# A look at formation energies in crystals of space group Pm

For 13 crystals of space group Pm, we calculated the formation energies. The calculations used rev-vdW-DF2 and were carried out in Quantum ESPRESSO 7.5. The calculations did not produce the mean atomic mass. It follows from the formula of each crystal.

```
crystal	formation energy (eV/atom)	mean atomic mass (u)
Re2W2Te5S3	-0.1639	122.9
In3Ge2BiTe8	-0.2009	122.8
ZrWMo2Te6Se2	-0.3678	115.9
W3MoTe2Se6	-0.4441	114.7
Ge2Sb4Te7Se	-0.1271	114.6
Sn4Te6SeS	-0.1102	112.6
WMo3Te5S3	-0.4724	100.5
HfSeS	-1.5376	96.5
Mo4Te5S3	-0.4972	93.2
Mo4Te4SeS3	-0.5490	89.1
SnSeS	-0.4136	76.6
AlB5Sb6	0.4077	67.6
AlB5As6	0.0130	44.2
```

At the top of the formation energy scale sits AlB5Sb6, with 0.4077 eV/atom. At the bottom sits HfSeS, with −1.5376 eV/atom. For this set of crystals, the mean atomic mass does not track the formation energy. The 7 crystals that contain sulfur have a mean formation energy of −0.5348 eV/atom. The others average −0.1199 eV/atom.